### Point defects in crystals that contain tellurium: maximum shift of a host atom and defect formation energy

What this table holds is the maximum shift of a host atom and defect formation energy of 13 point defects in crystals that contain tellurium. None of it is measured: every value comes from MACE-MPA-0+D3(BJ) calculations run in MACE.

```
crystal      crystal structure                                                                 defect  max. shift of a host atom (Å)  defect formation energy (eV)
ZrHfTeO3                     –                       O vacancy (site 3 of 3), sheet, cell of 23 atoms                          0.238                         7.097
Mg4Te3S                  P-4m2  S vacancy, +0.75% biaxial strain in the (001) plane, cell of 31 atoms                          0.384                         4.569
BiTe                     P-3m1                                       C interstitial, cell of 37 atoms                          0.653                         3.801
Cd2TeSe                    R3m                      Cd-on-Te antisite (site 2 of 2), cell of 32 atoms                          0.346                         2.359
Sb4Te5Se                    Cm                                      Te interstitial, cell of 31 atoms                          1.425                         1.699
ZnCd3Te2Se2               Cmm2                                           Zn vacancy, cell of 31 atoms                          0.312                         1.534
HgCdTe2                     Cm                             Te vacancy (site 5 of 6), cell of 35 atoms                          2.409                         1.521
Sb4Te3S3                   P-1                                       S interstitial, cell of 31 atoms                          0.286                         1.498
Bi3Te2Se                  P3m1                             Bi vacancy (site 4 of 6), cell of 35 atoms                          0.220                         1.490
ThTe2I2                   C2/m                             Te vacancy (site 2 of 2), cell of 29 atoms                          1.819                         0.773
Al2TeSe                      –                             Te-on-Se antisite, sheet, cell of 36 atoms                          0.096                         0.570
Sb2Te2Se                    P1                      Te-on-Se antisite (3-fold site), cell of 30 atoms                          0.059                         0.251
GaIn3Te4                  P3m1                                       O interstitial, cell of 33 atoms                          0.428                        −1.238
```

Of all the crystals here, the defect formation energy is highest for the O vacancy in ZrHfTeO3 (7.097 eV) and lowest for the O interstitial in GaIn3Te4 (−1.238 eV). Knowing the defect formation energy of a crystal here doesn't tell you much about its maximum shift of a host atom, since the two aren't related in any obvious way. The defect formation energy of the Zn vacancy in ZnCd3Te2Se2 is 1.534 eV and that of the Te vacancy in HgCdTe2 is 1.521 eV, about the same. Their maximum shifts of a host atom, though, come out quite different: 0.312 Å and 2.409 Å. The defects here are neutral, and their energies are for atoms exchanged with the pure elements.